Crystals that contain indium: Poisson's ratio and Young's modulus

Below are 9 crystals that contain indium. For each, Poisson's ratio and Young's modulus were calculated with optPBE-vdW, using VASP.

| crystal | structure | Poisson's ratio | Young's modulus (GPa) |
|---|---|---|---|
| InAg2Au | P4/mmm | 0.401 | 48.83 |
| InCu2Au | P4/mmm | 0.383 | 73.53 |
| InAgO2 | R-3m | 0.375 | 81.59 |
| MnIn2 | P4/mmm | 0.242 | 89.30 |
| InCuO2 | R-3m | 0.363 | 97.28 |
| ScIn2Cu3O6 | C2/m | 0.364 | 100.24 |
| Sc2InCu3O6 | C2/m | 0.359 | 108.19 |
| InAuPd2 | P4/mmm | 0.334 | 130.85 |
| InNi2Au | P4/mmm | 0.327 | 142.12 |

InAg2Au has the highest Poisson's ratio in the table, 0.401. The lowest Poisson's ratio belongs to MnIn2, with 0.242. Where the Young's modulus is higher, the Poisson's ratio is mostly lower. Sc2InCu3O6 does not follow this. Its Young's modulus is higher than that of MnIn2, 108.19 GPa against 89.30 GPa. Yet its Poisson's ratio is higher: 0.359 against 0.242.